### Table of mean nearest-neighbour distance and effective hole mass for crystals that contain tin

This table covers 6 crystals that contain tin. Their mean nearest-neighbour distance and effective hole mass were obtained from calculations with vdW-DF-C09 in SIESTA 5.4.2.

| crystal | structure | mean nearest-neighbour distance (Å) | hole mass (mₑ) |
|---|---|---|---|
| SiGeSn2O8 | C2/m | 1.8773 | 2.34 |
| GeSnN2 | Ima2 | 1.9834 | 0.55 |
| Sr4Ca4Ge3Sn | Pm | 3.1294 | 0.36 |
| Si3SnO8 | C2/m | 1.8189 | 1.32 |
| SnPbO2 | Cmc2_1 | 2.2140 | 1.54 |
| GeSnS2 | P1 | 2.5389 | 0.31 |

On the whole, the mean nearest-neighbour distance falls as the effective hole mass rises, though the trend admits exceptions. Take SiGeSn2O8 and Si3SnO8. The effective hole mass of SiGeSn2O8 is larger, 2.34 mₑ against 1.32 mₑ, but its mean nearest-neighbour distance, 1.8773 Å, is larger than that of Si3SnO8, 1.8189 Å.